Calculations with r2SCAN+rVV10 in the unnamed plane-wave code gave the volume per atom, band gap and density listed here. The table holds 8 crystals that contain oxygen.

| crystal | volume per atom (Å³) | band gap (eV) | density (g/cm³) |
|---|---|---|---|
| In3O4 (Fd-3m) | 14.07 | 0.0 | 6.9 |
| Y2TaNbO8 (P1) | 11.76 | 3.2 | 6.8 |
| Al2O3 (R-3) | 8.88 | 6.9 | 3.8 |
| SnPbTeO2 (I4mm) | 19.46 | 0.0 | 8.3 |
| CuO (P4_2/mmc) | 10.62 | 0.0 | 6.2 |
| H8C16O3 (P2_12_12_1) | 9.72 | 3.1 | 1.6 |
| Ba2TaGaO6 (Fm-3m) | 12.98 | 4.5 | 8.0 |
| SnPbO3 (cubic perovskite) | 13.42 | 2.3 | 9.3 |

Crystals with a higher density mostly have a larger volume per atom as well. Compare Al2O3 with H8C16O3. Al2O3 has the higher density: 3.8 g/cm³ against 1.6 g/cm³. Its volume per atom is smaller, though: 8.88 Å³ against 9.72 Å³.

Rule: density = mean atomic mass / volume per atom. Take the mass in u and the volume in Å³. The factor 1.6605 then gives g/cm³. SnPbO3 has the highest density, at 9.3 g/cm³. H8C16O3 has the lowest, at 1.6 g/cm³.

Calculations of this kind leave one question open: can all these crystals be made? Some exist only on paper.